## Table of mean nearest-neighbour distance and net spin moment per atom for sheets that contain vanadium

PBEsol calculations in VASP supply the mean nearest-neighbour distance and net spin moment per atom for the 8 sheets that contain vanadium of this table.

| crystal | mean nearest-neighbour distance (Å) | net moment per atom (μB) |
|---|---|---|
| VO2 | 1.93 | 0.196 |
| VS2 | 2.33 | 0.251 |
| ZrVSe2S2 | 2.45 | 0.173 |
| VSbTe3Se | 2.64 | 0.162 |
| TiVSe2S2 | 2.40 | 0.086 |
| HfVSe2S2 | 2.45 | 0.182 |
| VMn2SbSe5 | 2.62 | 1.266 |
| HfVTe2Se2 | 2.60 | 0.234 |

No clear link between the mean nearest-neighbour distance and the net spin moment per atom appears in these data. The largest net spin moment per atom is found for VMn2SbSe5 and the smallest for TiVSe2S2, with 1.266 μB and 0.086 μB. A near match in mean nearest-neighbour distance (2.64 Å for VSbTe3Se, 2.62 Å for VMn2SbSe5) comes with a clear gap in net spin moment per atom (0.162 μB against 1.266 μB).